Computed Debye temperature and volume per atom of crystals that contain hafnium

SevenNet-0 calculations in SevenNet 0.13.0 supplied the Debye temperature and volume per atom of the 14 crystals that contain hafnium in the following table.

```json
[
  {"crystal": "Hf3Fe3Ge2Pb (P-62m)", "elastic Debye temperature (K)": 238.52, "volume per atom (Å³)": 16.5},
  {"crystal": "Ba3ZrHf2O9 (P4/mmm)", "elastic Debye temperature (K)": 478.56, "volume per atom (Å³)": 15.0},
  {"crystal": "Hf2TaNi2Si3 (Cm)", "elastic Debye temperature (K)": 297.37, "volume per atom (Å³)": 14.8},
  {"crystal": "HfCd2SiN4 (Pc)", "elastic Debye temperature (K)": 361.46, "volume per atom (Å³)": 14.1},
  {"crystal": "HfTiO (P2/m)", "elastic Debye temperature (K)": 388.00, "volume per atom (Å³)": 13.7},
  {"crystal": "ZrHf3O8 (P2/m)", "elastic Debye temperature (K)": 472.23, "volume per atom (Å³)": 12.9},
  {"crystal": "Hf3C2N (Immm)", "elastic Debye temperature (K)": 465.75, "volume per atom (Å³)": 12.3},
  {"crystal": "Zr3HfN4 (P4/mmm)", "elastic Debye temperature (K)": 492.77, "volume per atom (Å³)": 12.1},
  {"crystal": "Zr2HfN3 (I4/mmm)", "elastic Debye temperature (K)": 477.71, "volume per atom (Å³)": 12.1},
  {"crystal": "HfN (WC type)", "elastic Debye temperature (K)": 411.04, "volume per atom (Å³)": 12.0},
  {"crystal": "ZrHfTiN3 (Imm2)", "elastic Debye temperature (K)": 520.39, "volume per atom (Å³)": 11.3},
  {"crystal": "Hf2SiGeO8 (P-1)", "elastic Debye temperature (K)": 562.24, "volume per atom (Å³)": 10.7},
  {"crystal": "ScHfB4 (Immm)", "elastic Debye temperature (K)": 541.70, "volume per atom (Å³)": 10.0},
  {"crystal": "HfSi2GeO8 (Pmmm)", "elastic Debye temperature (K)": 702.00, "volume per atom (Å³)": 9.7}
]
```

The Debye temperature ranges from 238.52 K for Hf3Fe3Ge2Pb to 702.00 K for HfSi2GeO8. Sorting the table by Debye temperature shows the volume per atom decreasing for the most part. A departure from this is found for Ba3ZrHf2O9 and HfN. Although the Debye temperature of Ba3ZrHf2O9 is higher (478.56 K versus 411.04 K), its volume per atom is larger (15.0 Å³ versus 12.0 Å³).